Calculated volume per atom, minimum optical phonon frequency and density for crystals that contain silicon

The table lists 18 crystals that contain silicon with their volume per atom, minimum optical phonon frequency and density. Every value comes from my GFN1-xTB calculations in tblite.

| crystal | structure | volume per atom (Å³) | min. optical phonon at Γ (cm⁻¹) | density (g/cm³) |
|---|---|---|---|---|
| Si5Ge | I-4m2 | 22.35 | 95.9 | 2.639 |
| Si9Sn | R3m | 22.82 | 41.7 | 2.704 |
| Si8GeSn | R3m | 23.02 | 38.9 | 3.001 |
| SiC2 | P3m1 | 9.43 | 215.5 | 3.057 |
| Si5Sn | P31m | 23.32 | 62.4 | 3.076 |
| ZrSi5N8 | Pm | 12.01 | 65.0 | 3.393 |
| SiGe | Pmna | 23.05 | 64.6 | 3.627 |
| Si5Ge8Sn3 | Cm | 24.67 | 32.8 | 4.534 |
| SiSn | C2/c | 26.72 | 19.1 | 4.561 |
| Si3Ge5Sn2 | C2 | 24.70 | 56.2 | 4.603 |
| SiGe7 | P-43m | 24.03 | 60.9 | 4.634 |
| CoSi2 | fluorite | 13.68 | 307.2 | 4.658 |
| SiGe2 | fluorite | 19.65 | 120.1 | 4.882 |
| Si3Sn7 | R3m | 30.06 | 24.7 | 5.056 |
| Si2Ge5Sn5 | Cm | 27.02 | 10.8 | 5.187 |
| SiGeSn3 | R3m | 29.06 | 21.1 | 5.220 |
| Si3Sn13 | P3m1 | 31.78 | 15.9 | 5.315 |
| TaSi4Ge2C3 | P3m1 | 14.54 | −30.7 | 5.421 |

CoSi2 comes out on top in minimum optical phonon frequency at 307.2 cm⁻¹, while TaSi4Ge2C3 sits at the bottom with −30.7 cm⁻¹. As far as I can see, minimum optical phonon frequency tends to drop as volume per atom rises in this set. One case that goes against this is Si3Ge5Sn2 and TaSi4Ge2C3: Si3Ge5Sn2 has the larger volume per atom of the two (24.70 Å³ against 14.54 Å³), yet its minimum optical phonon frequency of 56.2 cm⁻¹ is higher than the −30.7 cm⁻¹ of TaSi4Ge2C3. If I take only the 10 crystals that contain tin, the minimum optical phonon frequency averages 32.4 cm⁻¹. The others average 112.3 cm⁻¹. If you see a negative frequency in the table, please read it as an imaginary one. I take that as a sign that the structure is not stable in this form.